**Surface energy, mean nearest-neighbour distance, density of states near the Fermi level and work function across films with (010) faces**

Take 16 films with (010) faces. Their surface energy, mean nearest-neighbour distance, density of states near the Fermi level and work function, as listed below, were obtained from PBEsol calculations in GPAW.

```
crystal        crystal structure    film  surface energy (J/m²)  mean nearest-neighbour distance (Å)  DOS within 0.2 eV of the Fermi level (states/eV per atom)  work function (eV)
InSn(010)                   C2/m  10.2 Å                   0.49                                 3.16                                                      0.524                 4.0
AgAu(010)                   Pmmn  10.1 Å                   1.14                                 2.85                                                      0.275                 4.7
TiGe2(010)                  Immm   5.3 Å                   1.61                                 2.68                                                      0.741                 4.3
TaNb(010)                   Cmmm   4.6 Å                   2.48                                 2.67                                                      1.343                 4.6
CuAuSn2(010)                Pnnm  10.9 Å                   0.77                                 2.65                                                      0.427                 4.5
TaWSi4(010)                 Cmmm  12.0 Å                   2.48                                 2.57                                                      0.439                 4.4
NbMn(010)                   Cmmm   8.9 Å                   2.24                                 2.53                                                      1.085                 4.5
Al3Ni2Pt(010)               Cmmm  12.3 Å                   1.77                                 2.49                                                      0.395                 4.8
Pd5PtGe3(010)               Amm2  11.5 Å                   1.54                                 2.47                                                      0.296                 4.8
ZrP2(010)                   Pnma   7.0 Å                   1.66                                 2.44                                                      0.307                 4.5
FeCo(010)                 P2_1/m   9.9 Å                   2.69                                 2.38                                                      0.958                 5.0
PdSi(010)                   Pnma   6.9 Å                   1.62                                 2.38                                                      0.367                 4.7
NiPtSiGe(010)             P2_1/m   5.3 Å                   1.70                                 2.31                                                      0.502                 4.7
WP2(010)                  Cmc2_1   5.6 Å                   1.66                                 2.30                                                      0.802                 5.1
Si2Ge3C(010)                  Cm   5.4 Å                   1.16                                 2.08                                                      0.400                 4.9
FeCoB2(010)               Pmc2_1   7.8 Å                   3.49                                 1.91                                                      0.775                 4.8
```

InSn(010) has the largest mean nearest-neighbour distance here, 3.16 Å. FeCoB2(010) has the smallest, 1.91 Å. Put the work function next to the mean nearest-neighbour distance. Where the work function is larger, the mean nearest-neighbour distance is mostly smaller. AgAu(010) and TaWSi4(010) break the pattern. The work function of AgAu(010) is larger: 4.7 eV against 4.4 eV. But its mean nearest-neighbour distance is larger: 2.85 Å against 2.57 Å. The same thing happens with Al3Ni2Pt(010) and PdSi(010). Al3Ni2Pt(010) has a work function of 4.8 eV, and PdSi(010) has 4.7 eV. That gives Al3Ni2Pt(010) the larger work function. But in mean nearest-neighbour distance it is 2.49 Å against 2.38 Å, so Al3Ni2Pt(010)'s mean nearest-neighbour distance is larger.